The mean nearest-neighbour distance, density and formation energy below were calculated for 16 crystals of two elements with r2SCAN, using GPAW 26.7.0. The mean atomic mass is not a calculated result. It follows from the formula.

| crystal | mean atomic mass (u) | mean nearest-neighbour distance (Å) | density (g/cm³) | formation energy (eV/atom) |
|---|---|---|---|---|
| Rb3Sb (Fm-3m) | 94.5 | 3.83 | 3.64 | -0.502 |
| YSb (CsCl type) | 105.3 | 3.29 | 6.39 | -0.964 |
| Zr2Ir (I4/mcm) | 124.9 | 2.80 | 10.20 | -0.742 |
| Nb5W3 (Cmm2) | 127.0 | 2.77 | 12.31 | -0.024 |
| Ta3Sb (Pm-3n) | 166.2 | 2.72 | 15.04 | -0.164 |
| TiMo (Pmm2) | 71.9 | 2.68 | 7.45 | -0.078 |
| Cu2Rh (P-3m1) | 76.7 | 2.55 | 10.12 | 0.034 |
| MnGa2 (P4/mmm) | 64.8 | 2.53 | 6.60 | -0.170 |
| FeS (rock salt) | 44.0 | 2.50 | 4.66 | -0.298 |
| Rh2P (antifluorite) | 78.9 | 2.40 | 9.28 | -0.801 |
| CuCl (zinc blende) | 49.5 | 2.33 | 4.23 | -0.547 |
| TiN (WC type) | 30.9 | 2.15 | 5.23 | -1.584 |
| Mo3C2 (P6_3/mmc) | 62.4 | 2.10 | 8.54 | 0.098 |
| Ti3C2 (P6_3/mmc) | 33.5 | 2.09 | 4.52 | -0.850 |
| Ta2O5 (Pmm2) | 63.1 | 1.93 | 8.45 | -3.038 |
| RuB2 (Pmmn) | 40.9 | 1.93 | 7.58 | -0.303 |

The mean nearest-neighbour distance is mostly larger where the mean atomic mass is higher. Compare Ta3Sb with Rb3Sb. With 166.2 u, Ta3Sb has the higher mean atomic mass (against 94.5 u), yet its mean nearest-neighbour distance of 2.72 Å is smaller than the 3.83 Å of Rb3Sb.